Here we have 14 crystals of space group P-1. Their density and volume per atom were computed with PBEsol, using VASP. Unlike the other columns, the mean atomic mass needs no calculation, since the formula fixes it.

| crystal | density (g/cm³) | volume per atom (Å³) | mean atomic mass (u) |
|---|---|---|---|
| Tl | 11.84 | 28.66 | 204.4 |
| Sn | 7.51 | 26.26 | 118.7 |
| Ag | 10.73 | 16.69 | 107.9 |
| Ru | 12.67 | 13.25 | 101.1 |
| Nb | 8.82 | 17.49 | 92.9 |
| PtS2 | 7.05 | 20.35 | 86.4 |
| Se | 4.32 | 30.39 | 79.0 |
| Ge | 6.54 | 18.43 | 72.6 |
| TiBr3 | 4.28 | 27.89 | 71.9 |
| MgCu2Br4 | 4.43 | 25.23 | 67.3 |
| Al2Ru | 6.26 | 13.70 | 51.7 |
| BaSrTi2O6 | 5.65 | 12.24 | 41.7 |
| K4Mg3ZnF12 | 3.39 | 12.81 | 26.1 |
| Na | 1.01 | 37.81 | 23.0 |

Knowing the volume per atom of a crystal here tells you little about its density. Recall that the density follows from two numbers, the mean atomic mass in u and the volume per atom in Å³. Their ratio times 1.6605 gives the density in g/cm³. The volume per atom runs from 12.24 Å³ for BaSrTi2O6 up to 37.81 Å³ for Na.